The table below lists the volume per atom, formation energy and maximum atomic spin moment of 9 crystals of space group P321, calculated with PBE+U in VASP.

| crystal | volume per atom (Å³) | formation energy (eV/atom) | max. spin moment of an atom (μB) |
|---|---|---|---|
| TlFeSe2O8 | 17.3 | -1.25 | 4.3 |
| NaMnS2O8 | 13.7 | -1.94 | 4.4 |
| MnInAgF6 | 15.3 | -2.51 | 4.7 |
| LiMn6Ag2F18 | 13.1 | -2.62 | 4.6 |
| La3ZrFe5O14 | 13.9 | -2.71 | 4.2 |
| NaInCoF6 | 13.6 | -2.72 | 2.8 |
| NaMn2F6 | 13.2 | -2.90 | 4.6 |
| NaMnInF6 | 14.4 | -2.94 | 4.7 |
| YCoAgF6 | 15.2 | -2.98 | 2.8 |

With a formation energy of -2.94 eV/atom for NaMnInF6 and -2.98 eV/atom for YCoAgF6, the two crystals are almost equal in this respect. Their maximum atomic spin moment, however, is 4.7 μB and 2.8 μB. Knowing the formation energy of a crystal in this table gives no clear indication of its maximum atomic spin moment.